The following table summarises calculated maximum atomic spin moments for 7 crystals that contain zinc, obtained with PBE in CP2K 2026.2. Structural relaxation had been carried out with LDA before the properties were calculated. The mean atomic mass given in the table is not a calculated result but follows directly from the chemical formula.

| crystal | structure | max. spin moment of an atom (μB) | mean atomic mass (u) |
|---|---|---|---|
| Zn2Co4AgAu | P2/m | 1.63 | 83.92 |
| Mn6ZnAuN2 | P4/mmm | 3.28 | 62.00 |
| Mn6ZnAgN2 | P4/mmm | 3.25 | 53.09 |
| Mn6ZnCuN2 | P4/mmm | 1.93 | 48.66 |
| Zn3CuO4 | C2/m | 0.62 | 40.46 |
| V4ZnCdO8 | F-43m | 1.05 | 36.40 |
| ZnCuF4 | Cmmm | 0.86 | 34.15 |

In these crystals, a higher mean atomic mass generally goes along with a larger maximum atomic spin moment. The trend does not hold for every pair. For Zn2Co4AgAu the mean atomic mass is 83.92 u, higher than the 53.09 u of Mn6ZnAgN2, but the maximum atomic spin moment of Zn2Co4AgAu is 1.63 μB, which is smaller than the 3.25 μB found for Mn6ZnAgN2. For Mn6ZnCuN2 1.93 μB, Mn6ZnAgN2 3.25 μB, Mn6ZnAuN2 3.28 μB, each step down the group of the varying element raises the maximum atomic spin moment. The 3 crystals that contain manganese have a mean maximum atomic spin moment of 2.82 μB, while the mean for the remaining crystals is 1.04 μB.